# Band gap, density and volume per atom across crystals of space group P3m1

Below you'll find band gap, density and volume per atom for 8 crystals of space group P3m1. These are calculated values (LAK, run in VASP 6.6.1). Mean atomic mass is just worked out from the formula, so it isn't a computed result like the other columns.

```
crystal     band gap (eV)  density (g/cm³)  mean atomic mass (u)  volume per atom (Å³)
GeC                  2.60             5.67                  42.3                 12.40
SiC                  2.58             3.20                  20.0                 10.40
SnC                  1.27             6.56                  65.4                 16.56
AlGaIn2N4            1.07             5.83                  47.8                 13.62
Hg2AsCl              0.00             6.51                 127.9                 32.60
ZnHg3Se2S2           0.00             6.71                 111.2                 27.52
TaWGe                0.00            13.59                 145.8                 17.81
CuAuSn2              0.00             9.31                 124.5                 22.19
```

Look at SiC 2.58 eV, GeC 2.60 eV, SnC 1.27 eV: one element changes down a group, but there is no steady rise or fall in the band gap. Crystals with a larger volume per atom mostly have a smaller band gap, though not in every case.

It doesn't hold for GeC and SiC. With 12.40 Å³ against 10.40 Å³, GeC has the larger volume per atom of the two, yet its band gap (2.60 eV) is larger than that of SiC (2.58 eV). Taking the 3 crystals that contain carbon as one group, their mean band gap is 2.15 eV, while the other crystals average 0.21 eV.